r2SCAN calculations performed in the unnamed code provide the electronic permittivity and birefringence of the 7 crystals that contain aluminium collected here. The crystal structures used here had previously been relaxed with PBE.

```
crystal	structure	electronic relative permittivity	birefringence, extraordinary less ordinary index
AlN	wurtzite	4.238	0.0484
Al5BN6	P31m	4.383	0.0381
AlB5N6	P31m	4.489	0.0165
AlBN2	P3m1	4.553	-0.0070
GaAlN2	P3m1	4.849	0.0317
AlGa2N3	P6_3mc	5.066	0.0310
ScAlN2	P3m1	5.314	-0.0217
```

No crystal in the table exceeds the birefringence of AlN (0.0484), and none falls below that of ScAlN2 (-0.0217). A higher electronic permittivity is, for most entries, accompanied by a lower birefringence. The trend does not hold for GaAlN2 and AlB5N6. Although the electronic permittivity of GaAlN2, 4.849, is higher than that of AlB5N6, 4.489, the birefringence of GaAlN2 (0.0317) is higher than that of AlB5N6 (0.0165).